Results for crystals of three elements: formation energy and maximum atomic spin moment

This table gives computed formation energy and maximum atomic spin moment for 14 crystals of three elements. The calculations used PBE as implemented in GPAW.

```
crystal	structure	formation energy (eV/atom)	max. spin moment of an atom (μB)
MnFe2Pd9	P4/mmm	-0.15	3.8
MnRuAs	P-62m	-0.17	3.5
Cr2CuSe4	spinel	-0.49	2.7
MgFeCo2	P4/mmm	0.04	2.6
MgCoO2	Cm	-1.62	2.3
Co2NiPd	Pmmm	0.06	1.9
Co3IrRu3	P3m1	0.08	1.8
VWO4	P2_1/c	-2.11	1.8
CoCu2Ag	P2/m	0.27	1.6
Ti3InO6	R3	-2.45	0.8
AlCoNi	half-Heusler	0.08	0.8
CoWGe	P-62m	0.06	0.7
FeCo3Se8	R-3	-0.29	0.7
TiTaO4	I-4m2	-2.82	0.6
```

No systematic dependence of the formation energy on the maximum atomic spin moment appears in these data.